Minimum direct gap and formation energy across crystals that contain hydrogen, as calculated

The table below lists the minimum direct gap and formation energy of 9 crystals that contain hydrogen, all calculated with PBEsol in VASP 6.6.1.

| crystal | structure | minimum direct gap (eV) | formation energy (eV/atom) |
|---|---|---|---|
| CsKH2 | R-3m | 2.4 | −0.1919 |
| Ba2ZnH6 | I4/mmm | 2.3 | −0.4080 |
| Sr4AlGa3Si4H4 | P3m1 | 1.0 | −0.4678 |
| CuH2ClO | Cmcm | 1.5 | −0.7412 |
| GaHO2 | R-3m | 1.1 | −0.8171 |
| LiHC2O2 | P-1 | 3.2 | −1.0951 |
| Li6HS2Cl | C2 | 3.8 | −1.1209 |
| Na3AgH4O4 | Cm | 1.2 | −1.1300 |
| HgSnH2O4 | Pmc2_1 | 0.2 | −1.1321 |

No other crystal in the table reaches the minimum direct gap of Li6HS2Cl, 3.8 eV, and none falls below that of HgSnH2O4, 0.2 eV. No clear link between minimum direct gap and formation energy emerges from these rows.